**Sheets that contain arsenic: band gap, layer spacing and energy above the bulk**

The band gap, layer spacing and energy above the bulk of 7 sheets that contain arsenic were obtained from r2SCAN+D3(BJ) calculations run in the unnamed code, and the results are tabulated here.

| crystal | form | band gap (eV) | layer spacing (Å) | energy above the bulk (J/m²) |
|---|---|---|---|---|
| Hg3AsSe3SI | 2 layers | 1.5 | 5.078 | 0.41 |
| As2Se3 | 2 layers | 1.8 | 5.034 | 0.35 |
| As2Te2S | 2 layers | 1.0 | 9.687 | 0.36 |
| AsSe2 | 2 layers | 1.7 | 5.139 | 0.33 |
| Ga2AsI | 2 layers | 0.0 | 7.591 | 0.27 |
| Sn2AsPCl2 | 3 layers | 0.0 | 6.524 | 0.35 |
| Ge3As2P | 2 layers | 1.2 | 6.787 | 0.37 |

In most cases, a larger layer spacing went with a smaller band gap. As2Te2S and Sn2AsPCl2 went against this. With a layer spacing of 9.687 Å, As2Te2S exceeded Sn2AsPCl2, at 6.524 Å, yet the band gap of As2Te2S was 1.0 eV and thus larger than the 0.0 eV of Sn2AsPCl2. The largest layer spacing in the table, 9.687 Å, was found for As2Te2S. The smallest, 5.034 Å, was found for As2Se3. Of the crystals in the table, 3 contain selenium. Their layer spacing averaged 5.084 Å, whereas the others averaged 7.647 Å.